Calculated electron affinity and ionisation energy for films that contain zinc

For 6 films that contain zinc, the electron affinity and ionisation energy given here come from PBEsol calculations run in the unnamed code.

| crystal | crystal structure | film | electron affinity (eV) | ionisation energy (eV) |
|---|---|---|---|---|
| TiZnO3(0001) | R-3 | 18.4 Å | 3.32 | 6.4 |
| Zn2CdSe3(10-10) | P6_3mc | 10.6 Å | 4.24 | 5.6 |
| MgZnTe2(110) | – | 11 Å, Te at the surface | 3.44 | 5.5 |
| SrZnCdAs2(11-20) | P3m1 | 8.6 Å | 3.38 | 4.0 |
| LaZnPO(100) | P4/nmm | 10.0 Å | 3.02 | 3.9 |
| CaZnBiF(100) | P4/nmm | 8.4 Å | 2.62 | 2.7 |

The ionisation energy tends to follow the electron affinity: a larger electron affinity usually comes with a higher ionisation energy. The tendency does not hold for MgZnTe2(110) and TiZnO3(0001). With a larger electron affinity (3.44 eV against 3.32 eV), MgZnTe2(110) still has a lower ionisation energy (5.5 eV against 6.4 eV). Similar electron affinities (3.32 eV for TiZnO3(0001), 3.38 eV for SrZnCdAs2(11-20)) come here with clearly different ionisation energies, 6.4 eV and 4.0 eV. The electron affinities span 2.62 eV (CaZnBiF(100)) to 4.24 eV (Zn2CdSe3(10-10)).